Each row of the table is one of 18 point defects in crystals that contain zirconium. The defect formation energy and maximum shift of a host atom are given for each. The calculations used PET-OMAD-S and were run in UPET.

\begin{tabular}{lrrrr}
\hline
crystal & crystal structure & defect & defect formation energy (eV) & max. shift of a host atom (Å) \\
\hline
ZrHfCN & R3m & N-on-C antisite, +2\% biaxial strain in the (0001) plane, cell of 28 atoms & -1.767 & 0.02 \\
ZrAl3 & I4/mmm & B interstitial, cell of 33 atoms & 1.412 & 0.45 \\
ZrTiN2 & Pmmn & Ti vacancy, cell of 31 atoms & 3.657 & 0.10 \\
ZrTaSi2 & R-3m & H interstitial, cell of 29 atoms & 0.281 & 0.53 \\
BaSrZrNbO6 & F-43m & Ba vacancy, cell of 39 atoms & 2.226 & 0.08 \\
Zr2Al3Au & R-3m & Al-on-Au antisite, cell of 48 atoms & 0.630 & 0.03 \\
ZrCuSi2 & P4/nmm & Zr vacancy, cell of 31 atoms & 4.592 & 0.12 \\
ZrNbN2 & P-6m2 & Zr vacancy, cell of 35 atoms & 2.884 & 0.07 \\
Zr4HfCN4 & R-3m & N vacancy (next to 3 Hf and 3 Zr), cell of 29 atoms & 3.446 & 0.07 \\
Zr2CN & Pmmm & C vacancy, +3\% biaxial strain in the (100) plane, cell of 31 atoms & 1.386 & 0.12 \\
Zr2Al & I4/mcm & C interstitial, −0.8\% biaxial strain in the (001) plane, cell of 25 atoms & -0.493 & 0.25 \\
Zr3HfCN3 & Pmmm & N-on-C antisite, cell of 32 atoms & -1.765 & 0.02 \\
Zr3HfIn6Au6 & I-42m & Zr interstitial, cell of 33 atoms & 0.967 & 0.74 \\
ZrTi3Si8 & Amm2 & Si vacancy (next to 6 Si, 4 Ti and 2 Zr), cell of 35 atoms & 1.266 & 0.16 \\
ZrTi2N3 & I4/mmm & Ti vacancy, cell of 29 atoms & 3.252 & 0.15 \\
ZrH & P4\_2/mmc & Zr vacancy, cell of 31 atoms & 2.425 & 0.19 \\
ZrTiSi2Ge2 & F222 & Zr-on-Ge antisite, cell of 36 atoms & 0.647 & 0.25 \\
Zr4C3N & Pm-3m & N-on-C antisite, cell of 32 atoms & -2.238 & 0.01 \\
\hline
\end{tabular}

Look at the maximum shift of a host atom and defect formation energy columns side by side. No clear trend appears in this set. Which crystal has the highest defect formation energy? It is the Zr vacancy in ZrCuSi2, at 4.592 eV. The lowest belongs to the N-on-C antisite in Zr4C3N, at -2.238 eV. Compare two groups. Group one: the 5 crystals that contain carbon, with a mean defect formation energy of -0.188 eV. Group two: the rest, with 1.827 eV.

The defects are neutral. Their energies are for atoms exchanged with the pure elements.